# Calculated values: surface energy, mean nearest-neighbour distance and minimum direct gap of films that contain aluminium

The table lists the calculated surface energy, mean nearest-neighbour distance and minimum direct gap of 8 films that contain aluminium, obtained with r2SCAN+D3(BJ)-ATM in the unnamed plane-wave code.

| crystal | crystal structure | film | surface energy (J/m²) | mean nearest-neighbour distance (Å) | minimum direct gap (eV) |
|---|---|---|---|---|---|
| AlInSbAs(11-20) | P3m1 | 6.6 Å | 0.7 | 2.5345 | 1.394 |
| Al6As5P(10-10) | P31m | 6.0 Å | 1.0 | 2.4058 | 1.699 |
| AlGaInP3(11-20) | P3m1 | 5.9 Å | 1.0 | 2.3636 | 0.963 |
| AlGa3As2P2(010) | Cm | 7.9 Å | 0.9 | 2.3545 | 1.839 |
| ZnAlPS(11-20) | R3m | 9.6 Å | 0.9 | 2.2888 | 2.340 |
| Sc3AlN4(11-20) | R-3m | 7.7 Å | 3.2 | 2.0696 | 0.556 |
| AlGa4InN6(010) | Cm | 14.7 Å | 2.0 | 1.9095 | 2.123 |
| Al2GaInN4(100) | I-4 | 4.6 Å | 2.6 | 1.8046 | 1.165 |

Where the mean nearest-neighbour distance is larger, the surface energy is mostly lower. Compared with AlGa3As2P2(010), Al6As5P(10-10) has the larger mean nearest-neighbour distance (2.4058 Å against 2.3545 Å), yet its surface energy is higher, at 1.0 J/m² against 0.9 J/m². AlGaInP3(11-20) and ZnAlPS(11-20) also run counter to the trend, with mean nearest-neighbour distance values of 2.3636 Å and 2.2888 Å but surface energy values of 1.0 J/m² and 0.9 J/m², respectively, i.e., a larger mean nearest-neighbour distance but a higher surface energy for AlGaInP3(11-20). Crystals that contain nitrogen (3 in the table) average 2.6 J/m² in surface energy, the others 0.9 J/m².